The table lists the maximum gap near the Fermi level and maximum atomic spin moment of 9 point defects in crystals that contain gallium, calculated with PBEsol in the unnamed plane-wave code.

```
crystal     crystal structure                                                    defect  max. gap near the Fermi level (eV)  max. spin moment of an atom (μB)
GaIn5Se6                    –  Ga-on-Se antisite (site 5 of 6), sheet, cell of 36 atoms                                0.66                             0.120
Ga3InCu4O8               P2/m                Cu vacancy (site 1 of 2), cell of 31 atoms                                0.95                             0.128
Ga2TeSe2               I4_1md                                As-doped, cell of 30 atoms                                1.17                             0.402
Al2GaInN4               P-42m                              In vacancy, cell of 31 atoms                                1.19                             0.460
GaN               zinc blende                                Ru-doped, cell of 32 atoms                                1.29                             0.367
Rb4VGaF12               P-3m1                          V interstitial, cell of 37 atoms                                1.50                             1.918
NbGa2SbO8                  Cm                Ga vacancy (site 2 of 2), cell of 35 atoms                                2.26                             0.821
Sc2GaInO6                  R3                Sc vacancy (site 2 of 2), cell of 39 atoms                                2.83                             0.441
Mg2Al3GaO8               R-3m                              Al vacancy, cell of 27 atoms                                3.71                             0.462
```

As a rule, the maximum gap near the Fermi level is larger for the crystals whose maximum atomic spin moment is larger. The tendency does not hold for the V interstitial in Rb4VGaF12 and the Sc vacancy in Sc2GaInO6. Although the V interstitial in Rb4VGaF12 has the larger maximum atomic spin moment, 1.918 μB against 0.441 μB, its maximum gap near the Fermi level of 1.50 eV is smaller than the 2.83 eV of the Sc vacancy in Sc2GaInO6.